**Grüneisen parameter and Drude plasma energy of crystals with the cubic Laves structure**

For 12 crystals with the cubic Laves structure, the Grüneisen parameter and Drude plasma energy were calculated with PBEsol using VASP. The values are given below.

```
crystal  Grüneisen parameter at 300 K  Drude plasma energy (eV)
LaPt2                             2.4                     3.018
CaNi2                             1.6                     3.230
SrIr2                             2.9                     3.356
YAl2                              1.5                     3.504
LaMg2                             1.3                     3.545
CaIr2                             2.4                     3.576
YRh2                              1.9                     3.605
LaAl2                             1.4                     3.732
ScAl2                             1.5                     3.977
SrAl2                             1.6                     5.166
CaAl2                             1.5                     5.883
Cu2Au                             2.9                     6.846
```

In this set of crystals, Grüneisen parameter and Drude plasma energy do not appear to be related in any clear way. Replacing one element by heavier members of the same group does not shift the Drude plasma energy in one direction all the way, as shown by ScAl2 3.977 eV, YAl2 3.504 eV, LaAl2 3.732 eV.